Below are 18 crystals that contain germanium with their density, density of states near the Fermi level and volume per atom. We computed them with LDA, using SIESTA. The mean atomic mass is not a calculated result. It follows from the formula.

| crystal | structure | mean atomic mass (u) | density (g/cm³) | DOS within 0.2 eV of the Fermi level (states/eV per atom) | volume per atom (Å³) |
|---|---|---|---|---|---|
| TaGe | R-3m | 126.8 | 11.3 | 0.69 | 18.610 |
| HfTaV2Ge2 | P4mm | 101.1 | 11.1 | 0.40 | 15.143 |
| GeSn | Pmna | 95.7 | 5.6 | 0.09 | 28.191 |
| Ge6SnPb | P3m1 | 95.2 | 6.1 | 0.25 | 26.005 |
| SrPd2Ge2 | I4/mmm | 89.1 | 7.8 | 0.55 | 19.060 |
| MgGeSb2 | R3m | 85.1 | 4.5 | 0.36 | 31.407 |
| Ru4SiGe | P4/mmm | 84.2 | 9.5 | 1.27 | 14.736 |
| PtRu3Si3Ge | Pm | 81.9 | 9.9 | 0.49 | 13.768 |
| TiGePTe2 | R3m | 81.3 | 6.1 | 0.44 | 22.191 |
| SrGeSe3 | cubic perovskite | 79.4 | 5.2 | 0.51 | 25.444 |
| HfTi3Ge4 | Pmmm | 76.6 | 8.0 | 0.53 | 15.912 |
| Cu2GeSe3 | Imm2 | 72.8 | 5.7 | 0.16 | 21.324 |
| ZnGeSe | P3m1 | 72.3 | 6.3 | 0.31 | 19.080 |
| TiWSi2Ge2 | P4mm | 72.2 | 8.4 | 0.33 | 14.188 |
| GeSn2C2 | R3m | 66.8 | 6.7 | 0.28 | 16.668 |
| BeGeAs2 | R3m | 57.9 | 5.0 | 0.05 | 19.353 |
| NiSiGe | P6_3/mmc | 53.1 | 6.6 | 0.75 | 13.329 |
| Si7Ge | R-3m | 33.7 | 2.6 | 0.44 | 21.541 |

A higher density tends to go with a smaller volume per atom. The trend fails for TaGe and NiSiGe. TaGe has the higher density of the two, 11.3 g/cm³ against 6.6 g/cm³. Still, its volume per atom is larger, at 18.610 Å³ against 13.329 Å³. Although TaGe has more room per atom, it is denser than NiSiGe. Its atoms are heavier on average, 126.8 u against 53.1 u. Since density is mass per atom over volume per atom, this explains it. The mean volume per atom is 15.512 Å³ for the 5 crystals that contain silicon and 21.414 Å³ for the rest.